**Table of band gaps, crystals that contain oxygen**

For 12 crystals that contain oxygen, the band gaps were calculated with PW91 using ABINIT 10.8.3. The results are collected in the following table. All calculations start from geometries relaxed with PBE. The mean atomic mass is derived from the formula alone and does not come from the calculations.

\begin{tabular}{lrrr}
\hline
crystal & structure & band gap (eV) & mean atomic mass (u) \\
\hline
TiSiO4 & P-42\_1m & 1.6 & 23 \\
SnCO4 & C2 & 2.2 & 32 \\
ZrTiO4 & Pnc2 & 3.1 & 34 \\
CuO & P4\_2/mmc & 0.0 & 40 \\
SrSc2HfO6 & P4/mmm & 1.7 & 45 \\
SrZrO3 & R3m & 3.5 & 45 \\
GaI3O9 & P6\_3 & 3.2 & 46 \\
HfGeO4 & Cmmm & 1.5 & 53 \\
Ba2YNbO6 & Fm-3m & 3.0 & 55 \\
Sc2HfPbO6 & P4/mmm & 0.9 & 57 \\
Ba2ZrPbO6 & Fm-3m & 1.9 & 67 \\
HfO2 & I4\_1/amd & 4.5 & 70 \\
\hline
\end{tabular}

Comparing the mean atomic mass with the band gap across the table reveals no clear pattern. Of the crystals in the table, HfO2 has the largest band gap (4.5 eV) and CuO the smallest (0.0 eV).